### Point defects in crystals that contain gallium: change in volume per atom, distance to the site's neighbours and density of states near the Fermi level

Here are 10 point defects in crystals that contain gallium with their change in volume per atom, distance to the site's neighbours and density of states near the Fermi level. The values were calculated with PBEsol, using VASP 6.6.1.

| crystal | crystal structure | defect | change in volume (%) | mean distance to neighbours (Å) | DOS within 0.4 eV of the Fermi level (states/eV per atom) |
|---|---|---|---|---|---|
| Ti2GaC | P6_3/mmc | Pb-doped, cell of 32 atoms | 1.61 | 2.9719 | 0.358 |
| GaBSb2 | R3m | 25% Sn | 3.30 | 2.7409 | 0.265 |
| GaInSbP | P3m1 | 25% Sn | 0.80 | 2.7109 | 0.269 |
| Nb3Ga2 | P4/mbm | 12.5% Si | −0.62 | 2.6239 | 0.408 |
| Al3GaNi4 | P4/mmm | 8.33% In | 1.81 | 2.5768 | 0.436 |
| Ga2SbAs | P3m1 | 25% S | 0.34 | 2.5095 | 0.203 |
| AlGaSbP | R3m | 14.3% Ge | −2.13 | 2.4197 | 0.121 |
| AlGa3As2N2 | P3m1 | Si-doped, cell of 32 atoms | −0.81 | 2.3391 | 0.154 |
| AlGa3PN3 | P3m1 | Cd-doped, cell of 32 atoms | 1.53 | 2.1941 | 0.067 |
| AlGa3AsN3 | P3m1 | 16.7% C | 0.50 | 1.9930 | 0.130 |

The distance to the site's neighbours and the density of states near the Fermi level mostly move together in this table, with a larger distance to the site's neighbours usually meaning a higher density of states near the Fermi level. The tendency does not hold for GaBSb2 with 25% Sn and Al3GaNi4 with 8.33% In. Although GaBSb2 with 25% Sn has a larger distance to the site's neighbours (2.7409 Å against 2.5768 Å), its density of states near the Fermi level (0.265 states/eV per atom) is lower than that of Al3GaNi4 with 8.33% In (0.436 states/eV per atom).

The 3 crystals that contain nitrogen have a mean density of states near the Fermi level of 0.117 states/eV per atom, the others one of 0.294 states/eV per atom. Of the crystals in the table, Al3GaNi4 with 8.33% In has the highest density of states near the Fermi level (0.436 states/eV per atom) and Cd-doped AlGa3PN3 the lowest density of states near the Fermi level (0.067 states/eV per atom).